## Net spin moment per atom and mean nearest-neighbour distance across a set of crystals of four elements

Calculated with PBE in VASP, the net spin moment per atom and mean nearest-neighbour distance of 13 crystals of four elements are collected in the table below.

| crystal | structure | net moment per atom (μB) | mean nearest-neighbour distance (Å) |
|---|---|---|---|
| Fe2CoNi4Pd | C2/m | 1.290 | 2.5341 |
| Fe2Ni2PdPt | P2/m | 1.280 | 2.5293 |
| Fe2NiCuPt4 | P4/mmm | 1.087 | 2.6651 |
| Ca2TaFeO6 | P4/mmm | 0.347 | 2.0829 |
| Sr3FeWO7 | I4mm | 0.317 | 2.1076 |
| YScTi2O6 | P3m1 | 0.200 | 2.1519 |
| Sr2TaRuO6 | P4/mmm | 0.108 | 2.1340 |
| YTiAl2O6 | I-42m | 0.100 | 1.9491 |
| Zr2MoSnTe8 | P2/m | 0.089 | 2.8378 |
| HfV2CN2 | P3m1 | 0.068 | 2.1212 |
| Ti2Al2Cu3Ag | Pm | 0.040 | 2.5529 |
| FeCu2SnS4 | Fmm2 | 0.000 | 2.3226 |
| BaFeAgAs2 | I-4m2 | 0.000 | 2.7513 |

The mean nearest-neighbour distance ranges from 1.9491 Å for YTiAl2O6 to 2.8378 Å for Zr2MoSnTe8. No clear link between the net spin moment per atom and the mean nearest-neighbour distance appears among these crystals.